Calculated mean nearest-neighbour distance and density for crystals of three elements

The table below lists the mean nearest-neighbour distance and density of 7 crystals of three elements, calculated with PET-OMAD-S+D3(BJ) in UPET. The column with the mean atomic mass is derived from the formula, not from the calculated results.

| crystal | mean atomic mass (u) | mean nearest-neighbour distance (Å) | density (g/cm³) |
|---|---|---|---|
| MoSeS (R3m) | 69.0 | 2.4209 | 6.6 |
| Al2SbAs (Ima2) | 62.7 | 2.4947 | 4.1 |
| ZrHfO4 (Pca2_1) | 55.6 | 2.0535 | 8.5 |
| MgCd2Cl6 (P-31m) | 51.3 | 2.5206 | 3.8 |
| NbGaO4 (C2/m) | 37.8 | 1.8792 | 5.1 |
| Ca3PCl3 (Pm-3m) | 36.8 | 2.7752 | 2.5 |
| AlB7N8 (P-6m2) | 13.4 | 1.5055 | 2.3 |

In terms of mean nearest-neighbour distance, Ca3PCl3 comes out on top with 2.7752 Å, and AlB7N8 at the bottom with 1.5055 Å. Within this table, mean nearest-neighbour distance cannot be predicted from mean atomic mass in any evident way.